### Films with (100) faces: minimum direct gap, mean nearest-neighbour distance, ionisation energy and electron affinity

Using PBEsol in Quantum ESPRESSO, the minimum direct gap, mean nearest-neighbour distance, ionisation energy and electron affinity were calculated for 13 films with (100) faces, and these values make up the table below.

<table>
<tr><th>crystal</th><th>crystal structure</th><th>film</th><th>minimum direct gap (eV)</th><th>mean nearest-neighbour distance (Å)</th><th>ionisation energy (eV)</th><th>electron affinity (eV)</th></tr>
<tr><td>CO2(100)</td><td>P4_12_12</td><td>6.0 Å</td><td>4.854</td><td>1.29</td><td>8.3</td><td>3.56</td></tr>
<tr><td>Sc2O3(100)</td><td>C2/m</td><td>5.6 Å</td><td>3.805</td><td>2.02</td><td>6.4</td><td>2.59</td></tr>
<tr><td>BaSrZr2O6(100)</td><td>I-42m</td><td>8.7 Å</td><td>3.696</td><td>2.13</td><td>5.8</td><td>2.23</td></tr>
<tr><td>Sr2HfTiO6(100)</td><td>I4/m</td><td>5.6 Å</td><td>3.620</td><td>2.00</td><td>5.4</td><td>1.78</td></tr>
<tr><td>AlGaO3(100)</td><td>C2/m</td><td>17.5 Å</td><td>3.156</td><td>1.85</td><td>6.8</td><td>3.69</td></tr>
<tr><td>HfTiO4(100)</td><td>C2</td><td>9.7 Å</td><td>3.100</td><td>1.88</td><td>7.7</td><td>4.57</td></tr>
<tr><td>Mg3Br4F2(100)</td><td>I4/mmm</td><td>3.9 Å</td><td>2.630</td><td>2.24</td><td>6.8</td><td>4.14</td></tr>
<tr><td>Ga2O3(100)</td><td>C2/m</td><td>11.9 Å</td><td>2.248</td><td>1.87</td><td>7.1</td><td>4.86</td></tr>
<tr><td>Ga3InO6(100)</td><td>–</td><td>12 Å, In at the surface</td><td>2.139</td><td>1.88</td><td>6.8</td><td>4.61</td></tr>
<tr><td>Zn4CdSe5(100)</td><td>I-4m2</td><td>4.0 Å</td><td>2.121</td><td>2.39</td><td>5.6</td><td>3.52</td></tr>
<tr><td>GaInAs2(100)</td><td>Pmn2_1</td><td>4.2 Å</td><td>1.555</td><td>2.46</td><td>5.2</td><td>3.68</td></tr>
<tr><td>Cd4HgTe5(100)</td><td>Imm2</td><td>6.9 Å</td><td>1.312</td><td>2.78</td><td>5.2</td><td>3.85</td></tr>
<tr><td>Sr2Bi(100)</td><td>I4/mmm</td><td>5.0 Å</td><td>0.364</td><td>3.31</td><td>2.4</td><td>2.21</td></tr>
</table>

Crystals with a larger mean nearest-neighbour distance tend to have a smaller minimum direct gap, although this is a general tendency and not a strict rule. Not all crystals fit this pattern, as the case of BaSrZr2O6(100) and Ga2O3(100) shows: the mean nearest-neighbour distance of BaSrZr2O6(100) is larger (2.13 Å against 1.87 Å), while its minimum direct gap is larger (3.696 eV against 2.248 eV). Among the 8 crystals that contain oxygen, the minimum direct gap averages 3.327 eV, whereas the other crystals average 1.596 eV.